Maximum zone-centre phonon frequency without LO shift, minimum optical phonon frequency and volume per atom calculated for crystals that contain aluminium

The following table gives maximum zone-centre phonon frequency without LO shift, minimum optical phonon frequency and volume per atom for 11 crystals that contain aluminium. The values were obtained with MACE-MPA-0, as implemented in MACE.

| crystal | max. phonon at Γ, no LO shift (cm⁻¹) | min. optical phonon at Γ (cm⁻¹) | volume per atom (Å³) |
|---|---|---|---|
| TiAlCuIr (F-43m) | 286 | 100.38 | 14.21 |
| Ti2Al5Ni (P2) | 306 | −46.18 | 15.37 |
| YAl2GaN4 (Pm) | 702 | 105.69 | 12.68 |
| AlCoCu2 (P4/mmm) | 276 | 154.46 | 12.12 |
| Al3Co (Imm2) | 361 | 185.53 | 13.77 |
| AlAg (Fd-3m) | 217 | 108.57 | 17.21 |
| TiTaAl3Co3 (Pmm2) | 389 | 41.32 | 13.59 |
| Al4Ni3 (Cm) | 347 | 104.47 | 13.06 |
| ZnAl5O8 (F-43m) | 730 | 198.06 | 9.51 |
| Al2RhMo (P4/mmm) | 275 | 64.27 | 14.02 |
| Li2AlGaO4 (P-3m1) | 902 | −207.45 | 10.68 |

- In general, the maximum zone-centre phonon frequency without LO shift is lower where the volume per atom is larger.
- Al3Co and AlCoCu2 run against this tendency. The volume per atom is 13.77 Å³ for Al3Co and 12.12 Å³ for AlCoCu2, but the maximum zone-centre phonon frequency without LO shift of Al3Co, 361 cm⁻¹, is higher than that of AlCoCu2, 276 cm⁻¹.
- Among these crystals, the maximum zone-centre phonon frequency without LO shift is highest for Li2AlGaO4, at 902 cm⁻¹, and lowest for AlAg, at 217 cm⁻¹.

Negative entries in the phonon table denote imaginary frequencies. Their presence indicates that the structure is not stable in this form.